This table holds calculated formation energy, density and volume per atom for 7 crystals that contain selenium. The method is PET-OMat-S, and the program is UPET 0.3.1.

| crystal | formation energy (eV/atom) | density (g/cm³) | volume per atom (Å³) |
|---|---|---|---|
| AlAgSeS (Cc) | −0.6949 | 4.37 | 23.345 |
| Ag2As2Te2SeS3 (Cm) | 0.0215 | 4.68 | 28.244 |
| Ga2NiSe4 (I-42m) | −0.4081 | 5.04 | 24.191 |
| HfSnSe4 (I4_1/a) | −0.6784 | 6.78 | 25.018 |
| MgPb2Te2Se (P-3m1) | −0.5952 | 6.98 | 30.628 |
| ZnHg5Se5S (Pm) | −0.2558 | 7.18 | 28.829 |
| Pb7Te3Se3S (Cm) | −0.4799 | 7.78 | 32.052 |

The density is mostly higher where the volume per atom is larger. Compare Ag2As2Te2SeS3 with Ga2NiSe4. With 28.244 Å³, Ag2As2Te2SeS3 has the larger volume per atom (against 24.191 Å³), yet its density of 4.68 g/cm³ is lower than the 5.04 g/cm³ of Ga2NiSe4. Mean atomic mass in u, divided by volume per atom in Å³ and multiplied by 1.6605, gives the density in g/cm³. The density is highest for Pb7Te3Se3S, at 7.78 g/cm³, and lowest for AlAgSeS, at 4.37 g/cm³.